**Calculated Fermi velocity and density of states near the Fermi level of crystals of two elements**

PBEsol calculations performed in GPAW provide the Fermi velocity and density of states near the Fermi level of the 13 crystals of two elements collected here. The calculations were performed on structures relaxed beforehand with rev-vdW-DF2. Unlike the other columns, the mean atomic mass is determined by the formula alone and was not calculated.

| crystal | mean Fermi velocity (×10⁵ m/s) | mean atomic mass (u) | DOS within 0.2 eV of the Fermi level (states/eV per atom) |
|---|---|---|---|
| FeI2 (P-3m1) | 0.71 | 103 | 1.5 |
| FeTe (P4/nmm) | 2.79 | 92 | 0.8 |
| FeCl2 (P-3m1) | 1.56 | 42 | 0.8 |
| FeCl2 (CdI2 type) | 1.58 | 42 | 0.8 |
| Ti2Pd (I4/mmm) | 4.05 | 67 | 0.6 |
| PdPb2 (I4/mmm) | 7.53 | 174 | 0.6 |
| NiTe2 (CdI2 type) | 5.76 | 105 | 0.6 |
| CrTe2 (P-3m1) | 5.22 | 102 | 0.5 |
| PdSn2 (I4/mmm) | 8.40 | 115 | 0.5 |
| PdSe2 (CdI2 type) | 5.23 | 88 | 0.4 |
| PdBi2 (I4/mmm) | 8.64 | 175 | 0.4 |
| Cd2Pd (I4/mmm) | 9.49 | 110 | 0.4 |
| TiSe2 (CdI2 type) | 3.95 | 69 | 0.3 |

With 9.49 ×10⁵ m/s, Cd2Pd has the highest Fermi velocity of all entries, whereas the Fermi velocity of FeI2, 0.71 ×10⁵ m/s, is the lowest. A higher mean atomic mass is, for most entries, accompanied by a higher Fermi velocity. The trend does not hold for FeI2 and Ti2Pd. Although the mean atomic mass of FeI2, 103 u, is higher than that of Ti2Pd, 67 u, the Fermi velocity of FeI2 (0.71 ×10⁵ m/s) is lower than that of Ti2Pd (4.05 ×10⁵ m/s). A similar mean atomic mass does not imply a similar Fermi velocity: FeI2 and NiTe2 agree closely in mean atomic mass (103 u and 105 u), yet their Fermi velocities are 0.71 ×10⁵ m/s and 5.76 ×10⁵ m/s.